## Properties of films with (11-20) faces: mean nearest-neighbour distance, density of states near the Fermi level and surface energy

The following entries cover 11 films with (11-20) faces. Their mean nearest-neighbour distance, density of states near the Fermi level and surface energy are calculated values, obtained with LDA in VASP 6.6.1.

```
crystal	crystal structure	film	mean nearest-neighbour distance (Å)	DOS within 0.2 eV of the Fermi level (states/eV per atom)	surface energy (J/m²)
TaWN2(11-20)	P3m1	4.5 Å	1.9831	0.4	1.8
GaInSbAs(11-20)	R3m	6.4 Å	2.5488	0.1	0.5
MgAg(11-20)	R-3m	8.9 Å	2.7586	0.4	1.0
NbN(11-20)	WC type	7.3 Å	2.1204	0.6	3.4
MgTiB4(11-20)	P6/mmm	9.0 Å	1.9083	0.3	3.7
InNiCu(11-20)	P3m1	6.3 Å	2.4976	0.5	1.4
Al6NiRu(11-20)	P-6m2	8.4 Å	2.4278	0.3	1.4
PdSb(11-20)	NiAs type	8.1 Å	2.6402	0.5	1.0
CoNiSi4(11-20)	R-3m	7.5 Å	2.2847	0.4	1.9
Hf3TiC4(11-20)	R-3m	4.8 Å	2.1795	0.5	4.1
MgB2(11-20)	P6/mmm	7.6 Å	1.9044	0.3	2.8
```

Of the crystals listed, MgAg(11-20) has the largest mean nearest-neighbour distance, at 2.7586 Å, and MgB2(11-20) the smallest, at 1.9044 Å. There is a general tendency for the surface energy to be lower in crystals with a larger mean nearest-neighbour distance. The tendency does not hold for Hf3TiC4(11-20) and MgB2(11-20). With a mean nearest-neighbour distance of 2.1795 Å, Hf3TiC4(11-20) exceeds MgB2(11-20) (1.9044 Å), while its surface energy of 4.1 J/m² is higher than the 2.8 J/m² of MgB2(11-20).